We ran r2SCAN calculations in GPAW for 13 crystals of space group Imm2 that contain sulfur, and the table gives their formation energy and band gap. The mean atomic mass is not a result of the calculations. It follows directly from the formula.

| crystal | formation energy (eV/atom) | band gap (eV) | mean atomic mass (u) |
|---|---|---|---|
| MgAl2In2CdS8 | −1.10 | 2.25 | 48 |
| Na3LiZn2S4 | −1.12 | 2.04 | 33 |
| BeCd2SeS2 | −0.87 | 2.03 | 63 |
| Zn2CdSe2S | −0.85 | 1.68 | 72 |
| BaSr3S6 | −1.88 | 1.54 | 59 |
| Zn2CdHg2S5 | −0.65 | 1.03 | 80 |
| Cd2HgSeS2 | −0.62 | 0.69 | 95 |
| GeSb2Te2S2 | −0.07 | 0.00 | 91 |
| GaAsTeS2 | −0.19 | 0.00 | 67 |
| Hf2SeS | −1.51 | 0.00 | 117 |
| Cu2GeS3 | −0.43 | 0.00 | 49 |
| GeAs2Te2S2 | 0.04 | 0.00 | 77 |
| GeBi2Te2S2 | −0.16 | 0.00 | 116 |

There is a tendency for the band gap to be smaller in crystals whose formation energy is higher. The tendency does not hold for Zn2CdHg2S5 and Hf2SeS. The formation energy of Zn2CdHg2S5 is higher, at −0.65 eV/atom against −1.51 eV/atom, but its band gap is larger: 1.03 eV against 0.00 eV. For the 4 crystals that contain germanium, the mean band gap is 0.00 eV. For all other crystals it is 1.25 eV.